## Zinc vacancies: maximum gap near the Fermi level and defect formation energy

Below are maximum gap near the Fermi level and defect formation energy for 8 zinc vacancies. All values come from r2SCAN calculations run in VASP 6.6.1.

\begin{tabular}{lrrrr}
\hline
crystal & crystal structure & defect & max. gap near the Fermi level (eV) & defect formation energy (eV) \\
\hline
Zn3Ga2Se6 & R3 & Zn vacancy, cell of 43 atoms & 0.97 & 3.0 \\
ScZnInO4 & R3m & Zn vacancy, cell of 27 atoms & 1.90 & 6.1 \\
ZnGeSb2 & I-42d & Zn vacancy, cell of 31 atoms & 0.21 & 1.5 \\
MgZn5O6 & R3 & Zn vacancy (site 2 of 3), cell of 23 atoms & 1.82 & 6.3 \\
Zn2BeS3 & P3m1 & Zn vacancy (site 1 of 2), cell of 23 atoms & 3.45 & 4.3 \\
ZnSiO3 & R32 & Zn vacancy, cell of 39 atoms & 3.92 & 5.0 \\
Zn2InCuSe4 & I-42m & Zn vacancy, cell of 31 atoms & 0.96 & 2.6 \\
ZnCdTe2 & Cm & Zn vacancy (site 1 of 2), cell of 31 atoms & 1.45 & 2.7 \\
\hline
\end{tabular}

The Zn vacancy in ZnSiO3 and the Zn vacancy in ZnGeSb2 mark the two ends of the range in maximum gap near the Fermi level, with 3.92 eV and 0.21 eV. In general, the maximum gap near the Fermi level increases with the defect formation energy, though not in every case. The Zn vacancy in MgZn5O6 and the Zn vacancy in Zn2BeS3 go against this. The Zn vacancy in MgZn5O6 has the higher defect formation energy (6.3 eV against 4.3 eV), yet its maximum gap near the Fermi level, 1.82 eV, is smaller than that of the Zn vacancy in Zn2BeS3, 3.45 eV. All defects are treated as neutral. Their energies refer to exchange of atoms with the pure elements.